### Calculated estimated Vickers hardness, elastic constant C11 and elastic constant C12 of crystals that contain nitrogen

Listed here are 12 crystals that contain nitrogen with their estimated Vickers hardness, elastic constant C11 and elastic constant C12. The values come from calculations with PET-MAD-S 1.6, run in UPET.

```
crystal     structure  estimated Vickers hardness (GPa)  C11 (GPa)  C12 (GPa)
GaIn6As5N2        R3m                              4.45        110       47.2
AlGa4As3N2        R3m                              7.45        153       63.1
AlGa3In4N8        P-4                             12.08        227      131.9
Ga3InN4         P-43m                             13.92        246      139.2
Ge3N4           I-43d                             16.65        288      164.2
Ga2InN3          P3m1                             12.33        296      105.5
Si3N4           I-43d                             23.33        380      197.9
Ge3Sn3N8         R-3m                             18.00        389      123.6
B6P5N            P31m                             26.34        437       78.8
Si3Ge3N8           R3                             20.15        458      152.1
B4PN3            P3m1                             36.62        541      118.1
AlBN2           P-4m2                             28.74        581       39.0
```

The estimated Vickers hardness ranges from 4.45 GPa for GaIn6As5N2 to 36.62 GPa for B4PN3. In most cases, a crystal whose elastic constant C11 is higher also has a higher estimated Vickers hardness.

Compared with Ga3InN4, Ga2InN3 has a higher elastic constant C11, 296 GPa against 246 GPa. Even so, its estimated Vickers hardness of 12.33 GPa is lower than that of Ga3InN4, 13.92 GPa. A mean estimated Vickers hardness of 30.57 GPa holds for the 3 crystals that contain boron. For the remaining crystals it is 14.26 GPa.